# Results for crystals that contain manganese, maximum atomic spin moment and minimum direct gap

For 7 crystals that contain manganese I computed the maximum atomic spin moment and minimum direct gap with PBE in GPAW 26.7.0, and the results are collected in the table below. The crystal structures were relaxed beforehand with PBEsol. The mean atomic mass column comes straight from the chemical formula rather than from the calculations.

| crystal | max. spin moment of an atom (μB) | minimum direct gap (eV) | mean atomic mass (u) |
|---|---|---|---|
| RbMnSb (P4/nmm) | 3.690 | 0.7 | 87.4 |
| KMnAs (P4/nmm) | 3.430 | 0.4 | 56.3 |
| MnCdO3 (I4/mcm) | 2.534 | 0.4 | 43.1 |
| ZrMn2SnO6 (R3) | 4.242 | 1.2 | 41.6 |
| MnF2 (rutile) | 4.422 | 2.1 | 31.0 |
| CaMnO3 (I4/mcm) | 2.485 | 0.7 | 28.6 |
| MnSiN2 (Pna2_1) | 3.849 | 1.5 | 27.8 |

On the whole, a larger maximum atomic spin moment goes along with a larger minimum direct gap in this set. This does not hold for KMnAs and CaMnO3: the maximum atomic spin moment of KMnAs is larger (3.430 μB compared with 2.485 μB), but its minimum direct gap is smaller, 0.4 eV against 0.7 eV.